This data set lists the elastic constant C44, density and transverse speed of sound of 6 crystals of two elements, all calculated with AM05 in VASP.

| crystal | C44 (GPa) | density (g/cm³) | transverse speed of sound (km/s) |
|---|---|---|---|
| NaPt2 (cubic Laves) | 93.57 | 13.160 | 2.43 |
| NbC (rock salt) | 166.93 | 7.958 | 5.16 |
| CoPt3 (Cu3Au type) | 135.84 | 19.211 | 2.38 |
| GaSb (zinc blende) | 38.25 | 5.531 | 2.36 |
| ScGa3 (Cu3Au type) | 45.06 | 6.364 | 2.72 |
| TaC (rock salt) | 181.49 | 14.684 | 3.96 |

- A higher elastic constant C44 mostly goes together with a higher density in this set, with some exceptions.
- Set against NaPt2, NbC breaks the pattern: with 166.93 GPa its elastic constant C44 is higher than the 93.57 GPa of NaPt2, but with 7.958 g/cm³ its density is lower than the 13.160 g/cm³ of NaPt2.
- Among the crystals listed, the highest density belongs to CoPt3 (19.211 g/cm³) and the lowest density to GaSb (5.531 g/cm³).